### Crystals of space group Immm: computed formation energy and maximum zone-centre phonon frequency without LO shift

I calculated the formation energy and maximum zone-centre phonon frequency without LO shift of 12 crystals of space group Immm with MACE-MPA-0 in MACE. The results are in the table.

| crystal | formation energy (eV/atom) | max. phonon at Γ, no LO shift (cm⁻¹) |
|---|---|---|
| ZrTiGe2Se8 | -0.505 | 189 |
| Ta2Nb3P5 | -0.560 | 406 |
| PdPb2O3 | -0.914 | 497 |
| Lu2In3N5 | -0.642 | 557 |
| SiGe2SnO8 | -1.976 | 823 |
| Ba3LaPb2 | -0.439 | 81 |
| HgPb2Se3 | -0.383 | 128 |
| HfTa2C3 | -0.816 | 659 |
| Ca3Zn4As4 | -0.600 | 239 |
| InNi2Bi | 0.141 | 159 |
| Y2Sc5N7 | -1.848 | 608 |
| GaSbSe3 | -0.167 | 152 |

The formation energy and the maximum zone-centre phonon frequency without LO shift mostly run opposite: where the formation energy is higher, the maximum zone-centre phonon frequency without LO shift tends to be lower. Not every pair follows the tendency. InNi2Bi has a higher formation energy than Ba3LaPb2 (0.141 eV/atom against -0.439 eV/atom), yet its maximum zone-centre phonon frequency without LO shift of 159 cm⁻¹ is higher than the 81 cm⁻¹ of Ba3LaPb2. The maximum zone-centre phonon frequency without LO shift is highest for SiGe2SnO8 (823 cm⁻¹) and lowest for Ba3LaPb2 (81 cm⁻¹). The 3 crystals that contain selenium have a mean maximum zone-centre phonon frequency without LO shift of 156 cm⁻¹. For the others the mean is 448 cm⁻¹.